This data set contains 10 crystals of space group Cmmm. For each, UPET 0.3.1 with PET-MAD-S 1.6 provides the calculated mean nearest-neighbour distance, Young's modulus, bulk modulus and maximum zone-centre phonon frequency without LO shift.

| crystal | mean nearest-neighbour distance (Å) | Young's modulus (GPa) | bulk modulus (GPa) | max. phonon at Γ, no LO shift (cm⁻¹) |
|---|---|---|---|---|
| V4C3 | 2.0134 | 372.38 | 232 | 763.0 |
| Sc5InN6 | 2.2323 | 353.77 | 191 | 579.1 |
| VGaO4 | 1.8750 | 280.63 | 205 | 808.2 |
| MoTe2O9 | 1.9004 | 275.20 | 161 | 936.0 |
| TiWO4 | 1.9612 | 236.15 | 241 | 693.2 |
| NbMo5 | 2.7237 | 228.09 | 167 | 222.7 |
| V5Sn | 2.5500 | 176.02 | 172 | 316.7 |
| VInS2O2 | 2.0624 | 122.55 | 127 | 649.2 |
| Sc2InF9 | 2.0190 | 105.47 | 96 | 636.9 |
| InSbS2O2 | 2.1946 | 105.40 | 89 | 627.7 |

The Young's modulus and the bulk modulus tend to rise together: a higher Young's modulus usually comes with a higher bulk modulus. Sc5InN6 breaks the pattern relative to TiWO4. Its Young's modulus is higher (353.77 GPa against 236.15 GPa), while its bulk modulus is lower (191 GPa against 241 GPa). V4C3 has the highest Young's modulus in the table, at 372.38 GPa, and InSbS2O2 has the lowest, at 105.40 GPa.